The table below gives the mean nearest-neighbour distance and formation energy of 7 crystals that contain tantalum, all calculated with PBE in VASP 6.6.1.

| crystal | structure | mean nearest-neighbour distance (Å) | formation energy (eV/atom) |
|---|---|---|---|
| TaIn3 | Fm-3m | 3.103 | 0.6753 |
| TaNbBi2 | Cm | 2.886 | 0.4420 |
| Ta4Al8CuPt3 | Immm | 2.788 | −0.2236 |
| HfTiTa2Si4 | Pmm2 | 2.695 | −0.3430 |
| HfTa5N6 | P-31m | 2.245 | −0.9970 |
| TaNbV2N4 | Pm | 2.112 | −1.1284 |
| TaVO5 | Cmmm | 1.844 | −2.3866 |

The order by mean nearest-neighbour distance and the order by formation energy are identical, without exception. TaIn3 has the largest mean nearest-neighbour distance in the table (3.103 Å). The smallest mean nearest-neighbour distance belongs to TaVO5 (1.844 Å).